Quantum ESPRESSO calculations with PBEsol gave the defect formation energy and maximum gap near the Fermi level of the 8 oxygen vacancies in the table.

| crystal | crystal structure | defect | defect formation energy (eV) | max. gap near the Fermi level (eV) |
|---|---|---|---|---|
| Al4SiO8 | C2/m | O vacancy (next to 3 Al), cell of 25 atoms | 6.2 | 3.644 |
| MgZnCdO3 | Cm | O vacancy (next to 2 Cd, 1 Mg and 1 Zn), cell of 35 atoms | 2.9 | 1.420 |
| LaYO3 | C2/m | O vacancy (site 1 of 3), cell of 29 atoms | 6.6 | 2.893 |
| MgZn3O4 | Pmm2 | O vacancy (next to 1 Mg and 3 Zn), −1% biaxial strain in the (001) plane, cell of 31 atoms | 4.2 | 2.029 |
| InCuO2 | R-3m | O vacancy, cell of 27 atoms | 3.8 | 1.185 |
| ZrSi3O8 | P3 | O vacancy (site 3 of 4), cell of 35 atoms | 5.3 | 4.795 |
| SnSiO4 | Cmmm | O vacancy (3-fold site), +0.8% biaxial strain in the (001) plane, cell of 23 atoms | 3.7 | 2.212 |
| WMoPb2O8 | I-4 | O vacancy (next to 1 W), cell of 23 atoms | 5.0 | 1.569 |

The O vacancy in ZrSi3O8 has the largest maximum gap near the Fermi level in the table (4.795 eV), and the O vacancy in InCuO2 has the smallest maximum gap near the Fermi level (1.185 eV). Sorting by maximum gap near the Fermi level roughly sorts by defect formation energy as well, with higher defect formation energies mostly among crystals of larger maximum gap near the Fermi level. The tendency fails for the O vacancy in ZrSi3O8 compared with the O vacancy in LaYO3. Its maximum gap near the Fermi level is larger (4.795 eV against 2.893 eV), but its defect formation energy is lower (5.3 eV against 6.6 eV). Compared with the O vacancy in WMoPb2O8, the O vacancy in SnSiO4 too combines a larger maximum gap near the Fermi level (2.212 eV against 1.569 eV) with a lower defect formation energy (3.7 eV against 5.0 eV). Reference for defect energies: neutral defects, atoms exchanged with the pure elements.